### Summary of calculated change in volume per atom and distance to the site's neighbours in point defects in crystals that contain gallium

This table covers 14 point defects in crystals that contain gallium. The change in volume per atom and distance to the site's neighbours shown for each were computed with PBE, and the runs were done in CP2K 2026.2.

| crystal | crystal structure | defect | change in volume (%) | mean distance to neighbours (Å) |
|---|---|---|---|---|
| GaInTe2 | P4/mmm | 25% Pb | 2.24 | 3.1581 |
| Nb4GaSe8 | F-43m | 12.5% Te | 2.01 | 2.7467 |
| GaInSbP | Pmm2 | 25% Hf | −0.30 | 2.6746 |
| GaAlSb2 | R3m | Zn-doped, cell of 28 atoms | −0.38 | 2.6622 |
| GaIn2SbP2 | P3m1 | 25% Mg | −1.40 | 2.6463 |
| Al3GaSbAs2P | Pm | Mg-doped, cell of 32 atoms | 0.54 | 2.6430 |
| Ga2SbAs | P-4m2 | 25% Sn | 0.22 | 2.6412 |
| Ga3Sb2As | P3m1 | Zn-doped, cell of 24 atoms | −0.66 | 2.6270 |
| Al2Ga2InAs5 | R3m | Si-doped, cell of 30 atoms | 0.27 | 2.4744 |
| Al2Ga2P3N | Pm | 8.33% S | 0.01 | 2.4113 |
| GaAlP2 | R3m | 25% Si | −1.30 | 2.3300 |
| AlGa4P5 | Imm2 | 20% C | −9.25 | 2.0635 |
| AlGaAsN | P3m1 | 25% Zn | −2.35 | 1.9858 |
| Ga2InN3 | Cmc2_1 | 25% Si | −1.54 | 1.8400 |

In this table, GaInTe2 with 25% Pb has the largest distance to the site's neighbours, at 3.1581 Å, and Ga2InN3 with 25% Si the smallest, at 1.8400 Å. There is a tendency for the distance to the site's neighbours and the change in volume per atom to rise together, so a larger distance to the site's neighbours usually comes with a larger change in volume per atom. The trend does not hold for GaIn2SbP2 with 25% Mg and Al2Ga2P3N with 8.33% S. With 2.6463 Å against 2.4113 Å, GaIn2SbP2 with 25% Mg has the larger distance to the site's neighbours, and still its change in volume per atom, at −1.40 %, is smaller than that of Al2Ga2P3N with 8.33% S, at 0.01 %. Comparing Zn-doped GaAlSb2 with Si-doped Al2Ga2InAs5 gives a further exception. The distance to the site's neighbours is larger for Zn-doped GaAlSb2 (2.6622 Å against 2.4744 Å), but the change in volume per atom of Zn-doped GaAlSb2 is smaller (−0.38 % against 0.27 %). The 3 crystals that contain nitrogen have a mean distance to the site's neighbours of 2.0790 Å, and the others one of 2.6061 Å.